# Calculated density, volume per atom, formation energy and effective electron mass for crystals that contain aluminium

The table lists density, volume per atom, formation energy and effective electron mass for 13 crystals that contain aluminium, calculated at the r2SCAN level with VASP.

```json
[
  {"crystal": "TaNbAl2O8", "structure": "C2", "density (g/cm³)": 6.68, "volume per atom (Å³)": 9.4, "formation energy (eV/atom)": -3.1338, "electron mass (mₑ)": 3.5},
  {"crystal": "Al3In2B3N8", "structure": "Pm", "density (g/cm³)": 4.87, "volume per atom (Å³)": 9.7, "formation energy (eV/atom)": -0.8070, "electron mass (mₑ)": 0.3},
  {"crystal": "LaScAl2O6", "structure": "R32", "density (g/cm³)": 5.40, "volume per atom (Å³)": 10.3, "formation energy (eV/atom)": -3.5503, "electron mass (mₑ)": 2.1},
  {"crystal": "ScAlIn2N4", "structure": "P2/m", "density (g/cm³)": 6.56, "volume per atom (Å³)": 11.3, "formation energy (eV/atom)": -0.7702, "electron mass (mₑ)": 0.2},
  {"crystal": "HfAl2MoO8", "structure": "Cm", "density (g/cm³)": 5.32, "volume per atom (Å³)": 11.9, "formation energy (eV/atom)": -3.0025, "electron mass (mₑ)": 2.0},
  {"crystal": "YAlO3", "structure": "P3m1", "density (g/cm³)": 4.46, "volume per atom (Å³)": 12.2, "formation energy (eV/atom)": -3.3185, "electron mass (mₑ)": 0.4},
  {"crystal": "Y2AlInN4", "structure": "Pmm2", "density (g/cm³)": 6.15, "volume per atom (Å³)": 12.7, "formation energy (eV/atom)": -1.1949, "electron mass (mₑ)": 0.5},
  {"crystal": "Y3AlO6", "structure": "Cmc2_1", "density (g/cm³)": 4.96, "volume per atom (Å³)": 13.0, "formation energy (eV/atom)": -3.8050, "electron mass (mₑ)": 0.6},
  {"crystal": "Al5Ga3P4N4", "structure": "P1", "density (g/cm³)": 3.61, "volume per atom (Å³)": 15.0, "formation energy (eV/atom)": -0.7223, "electron mass (mₑ)": 0.4},
  {"crystal": "AlAuS2", "structure": "P-3m1", "density (g/cm³)": 6.81, "volume per atom (Å³)": 17.5, "formation energy (eV/atom)": -0.4898, "electron mass (mₑ)": 0.3},
  {"crystal": "Al2InAsP2", "structure": "Imm2", "density (g/cm³)": 3.71, "volume per atom (Å³)": 22.8, "formation energy (eV/atom)": -0.5897, "electron mass (mₑ)": 0.3},
  {"crystal": "Al3GaSb3P", "structure": "R3m", "density (g/cm³)": 4.22, "volume per atom (Å³)": 26.9, "formation energy (eV/atom)": -0.3049, "electron mass (mₑ)": 0.2},
  {"crystal": "Al2InSb2As", "structure": "Cm", "density (g/cm³)": 4.67, "volume per atom (Å³)": 28.8, "formation energy (eV/atom)": -0.3274, "electron mass (mₑ)": 0.1}
]
```

The effective electron masses span 0.1 mₑ (Al2InSb2As) to 3.5 mₑ (TaNbAl2O8). In general, the effective electron mass is smaller where the formation energy is higher. Compare TaNbAl2O8 with Y3AlO6: the formation energy is -3.1338 eV/atom against -3.8050 eV/atom, while the effective electron mass is 3.5 mₑ against 0.6 mₑ, so the effective electron mass of TaNbAl2O8 is larger despite its higher formation energy. The 5 crystals that contain oxygen have a mean effective electron mass of 1.7 mₑ, the others one of 0.3 mₑ.